### Crystals of space group Pmmn that contain sulfur and their calculated lattice parameter b, volume per atom and lattice parameter c

The table below lists the lattice parameter b, volume per atom and lattice parameter c of 8 crystals of space group Pmmn that contain sulfur. All values were calculated with PET-MAD-S 1.6 in UPET.

```
crystal  b (Å)  volume per atom (Å³)  c (Å)
HgTe4S   8.421                 32.06  7.455
Pb2TeS   6.321                 30.92  8.871
SnPbTeS  6.212                 29.78  8.832
Hg2TeS   6.037                 24.92  8.200
CdPbS2   5.833                 23.43  8.075
Cd2TeS   5.796                 24.07  8.242
ZnPbS2   5.793                 21.45  7.905
MgPbS2   5.748                 22.35  8.038
```

In most cases, a larger volume per atom goes together with a larger lattice parameter b. Cd2TeS is an exception to this trend: its volume per atom is larger than that of CdPbS2 (24.07 Å³ against 23.43 Å³), yet its lattice parameter b is smaller (5.796 Å against 5.833 Å). The 5 crystals that contain tellurium have a mean volume per atom of 28.35 Å³, compared with 22.41 Å³ for the remaining crystals.